For 16 crystals of space group P3m1 that contain arsenic, we calculated the density and mean nearest-neighbour distance with GFN1-xTB, running tblite 0.8.0. Here is what came out. The mean atomic mass needs no calculation, since the formula fixes it.

| crystal | density (g/cm³) | mean nearest-neighbour distance (Å) | mean atomic mass (u) |
|---|---|---|---|
| Ga5InAs5N | 5.332 | 2.386 | 71.0 |
| Ga4In2SbAs5 | 5.437 | 2.526 | 83.7 |
| Al3Ga3As4P2 | 4.021 | 2.428 | 54.3 |
| Ga5BAs6 | 5.052 | 2.382 | 67.4 |
| AlGa2In3As6 | 5.313 | 2.512 | 80.0 |
| Al4In2As3P3 | 3.958 | 2.427 | 54.6 |
| Ga6As5N | 5.057 | 2.378 | 67.2 |
| Al3BAs4 | 4.164 | 2.280 | 48.9 |
| In6AsP5 | 4.730 | 2.589 | 76.6 |
| In6As3P2N | 5.372 | 2.502 | 82.5 |
| Al3GaAs2P2 | 3.440 | 2.409 | 45.3 |
| Al4In2AsP5 | 3.410 | 2.420 | 47.3 |
| Al2InAs2P | 4.203 | 2.425 | 58.3 |
| Al3Ga5As8 | 4.623 | 2.456 | 64.3 |
| In3AsP2 | 4.928 | 2.587 | 80.2 |
| AlIn2AsP2 | 4.393 | 2.489 | 65.6 |

As a rough rule here, the higher the density, the higher the mean atomic mass. Compare Ga5InAs5N with In3AsP2. The density is higher for Ga5InAs5N (5.332 g/cm³ against 4.928 g/cm³), but the mean atomic mass of Ga5InAs5N is lower (71.0 u against 80.2 u). Although the atoms of In3AsP2 are heavier than those of Ga5InAs5N, In3AsP2 is less dense. Each atom in In3AsP2 occupies 27.03 Å³, compared with 22.11 Å³ in Ga5InAs5N, and that larger volume accounts for the difference. The same happens with Ga6As5N and In6AsP5. At 5.057 g/cm³, Ga6As5N has the higher density (4.730 g/cm³ for In6AsP5), and still its mean atomic mass of 67.2 u is lower than the 76.6 u found for In6AsP5. Why is In6AsP5 less dense than Ga6As5N when its atoms are heavier? They are spread out more, at 26.88 Å³ per atom compared with 22.08 Å³. Density is mean atomic mass over volume per atom, so the larger volume settles it. Ga4In2SbAs5 comes out on top for density with 5.437 g/cm³, while Al4In2AsP5 sits at the bottom with 3.410 g/cm³. If we take only the 9 crystals that contain aluminium, their mean density is 4.169 g/cm³, while the rest of the table averages 5.130 g/cm³.